The following 6 gallium-doped crystals were calculated with r2SCAN in the unnamed plane-wave code, and the table reports their maximum gap near the Fermi level and maximum atomic spin moment. Before these calculations, all structures were relaxed with PBEsol.

```
crystal,crystal structure,defect,max. gap near the Fermi level (eV),max. spin moment of an atom (μB)
ZrHfGe2O8,I-4,"Ga-doped, cell of 24 atoms",4.6,0.114
SiO2,C222_1,"Ga-doped, cell of 36 atoms",5.9,0.156
SrTiGeO5,P2_1/c,"Ga-doped, cell of 32 atoms",3.1,0.271
Sn3N4,P31c,"Ga-doped, cell of 28 atoms",0.9,0.288
TiNi4SiO8,F-43m,"Ga-doped, cell of 28 atoms",2.2,1.588
MnNiF4,Cmmm,"Ga-doped, cell of 24 atoms",1.8,4.206
```

The maximum atomic spin moment is largest for Ga-doped MnNiF4 and smallest for Ga-doped ZrHfGe2O8, with values of 4.206 μB and 0.114 μB respectively. There is a general tendency for the maximum atomic spin moment to decrease as the maximum gap near the Fermi level increases, with some departures from it. A case that does not fit is the comparison of Ga-doped SiO2 (maximum gap near the Fermi level 5.9 eV, maximum atomic spin moment 0.156 μB) with Ga-doped ZrHfGe2O8 (maximum gap near the Fermi level 4.6 eV, maximum atomic spin moment 0.114 μB), where the larger maximum gap near the Fermi level is accompanied by a larger maximum atomic spin moment.